## Work function and net spin moment per atom of films with (010) faces

We calculated the work function and net spin moment per atom of 10 films with (010) faces with r2SCAN, using VASP 6.6.1. The results are collected in the table. All calculations started from structures that had been relaxed with PBEsol.

```
crystal          crystal structure    film  work function (eV)  net moment per atom (μB)
FeNiB2(010)                 Pmc2_1   3.9 Å                 5.1                     0.544
CoNi2Pt2(010)                 Imm2   7.2 Å                 5.1                     0.880
Fe3Co2(010)                   Fmmm   5.9 Å                 4.9                     2.420
FeCo(010)                     Cmme   7.9 Å                 4.9                     2.305
CrCo2Pd3O6(010)               C2/m  12.8 Å                 4.7                     0.363
Fe2Co2NiPt(010)               Amm2   5.5 Å                 4.6                     1.854
CoNiCu(010)                   Imm2   8.8 Å                 4.6                     0.849
NbVO4(010)                    Pmma   7.8 Å                 4.2                     0.333
Zr2VCN2(010)                  Imm2   6.7 Å                 2.9                     0.095
Zr2Ti2CrN5(010)               Immm   8.7 Å                 2.7                     0.295
```

The net spin moment per atom was largest for Fe3Co2(010) (2.420 μB) and smallest for Zr2VCN2(010) (0.095 μB). In most cases, the crystals with the larger net spin moment per atom also showed the larger work function. Fe2Co2NiPt(010) and FeNiB2(010) went against the tendency. The net spin moment per atom was larger for Fe2Co2NiPt(010) (1.854 μB) than for FeNiB2(010) (0.544 μB), while the work function of Fe2Co2NiPt(010) (4.6 eV) was smaller than that of FeNiB2(010) (5.1 eV). Taking only the 4 crystals that contain iron gave a mean net spin moment per atom of 1.781 μB. The other crystals averaged 0.469 μB.